The table lists the density and volume per atom of 14 crystals that contain gallium, calculated with PBE in VASP.

| crystal | structure | density (g/cm³) | volume per atom (Å³) |
|---|---|---|---|
| GaGe3 | ReO3 type | 3.75 | 31.9 |
| GaBiSe4 | P4/mmm | 5.45 | 30.2 |
| GaSb | P4_12_12 | 5.39 | 29.5 |
| ErGaP2 | P-4m2 | 4.84 | 25.6 |
| AlGa2As3 | I-4m2 | 4.57 | 23.7 |
| Na2GaCl3 | P4/mmm | 2.69 | 22.9 |
| Ga2Si3 | R-3c | 4.09 | 18.1 |
| ZnGaSiH | P3m1 | 4.08 | 16.7 |
| GaOs4 | Cmmm | 16.70 | 16.5 |
| GaMo | WC type | 8.77 | 15.7 |
| GaB | Fd-3m | 5.23 | 12.8 |
| Sc2GaN3 | P3m1 | 4.61 | 12.1 |
| Ga3H5 | P6/mmm | 3.68 | 12.1 |
| Al2GaN3 | R-3m | 3.97 | 11.5 |

- Across the table, the density spans from 2.69 g/cm³ for Na2GaCl3 up to 16.70 g/cm³ for GaOs4.
- In this table, the volume per atom and the density show no clear relation.
- The relation used here is density = mean atomic mass / volume per atom. With u and Å³ as units, the result times 1.6605 is the density in g/cm³.
- The volume per atom is almost equal for ZnGaSiH (16.7 Å³) and GaOs4 (16.5 Å³), whereas the density is 4.08 g/cm³ and 16.70 g/cm³, respectively.